**Maximum gap near the Fermi level and maximum shift of a host atom, calculated for aluminium vacancies**

We calculated maximum gap near the Fermi level and maximum shift of a host atom for 10 aluminium vacancies with PBE, running VASP 6.6.1. The values follow.

```
crystal     crystal structure                                      defect  max. gap near the Fermi level (eV)  max. shift of a host atom (Å)
GaAlP2                   P3m1                Al vacancy, cell of 35 atoms                                 1.3                          0.068
Al2GaN3                  P3m1  Al vacancy (site 2 of 4), cell of 47 atoms                                 1.5                          0.219
MgAl2O4                spinel                Al vacancy, cell of 27 atoms                                 4.2                          0.232
MgZnAl4O8               F-43m                Al vacancy, cell of 27 atoms                                 3.6                          0.233
Al3InO6                    R3  Al vacancy (site 2 of 3), cell of 39 atoms                                 3.1                          0.295
NaAlSi2O6                C2/c                Al vacancy, cell of 39 atoms                                 5.1                          0.303
ScAlO3                   C2/m                Al vacancy, cell of 29 atoms                                 3.5                          0.313
Al2O3                     R-3  Al vacancy (site 2 of 3), cell of 39 atoms                                 5.4                          0.320
Al6Sb2As3P                 Cm  Al vacancy (site 2 of 6), cell of 35 atoms                                 0.8                          0.550
Al2Ga3InP6                 Pm  Al vacancy (site 1 of 2), cell of 23 atoms                                 1.5                          0.878
```

Maximum gap near the Fermi level and maximum shift of a host atom show no clear relation in this table. Mean maximum shift of a host atom: 0.499 Å for the 3 crystals that contain phosphorus, 0.274 Å for the others.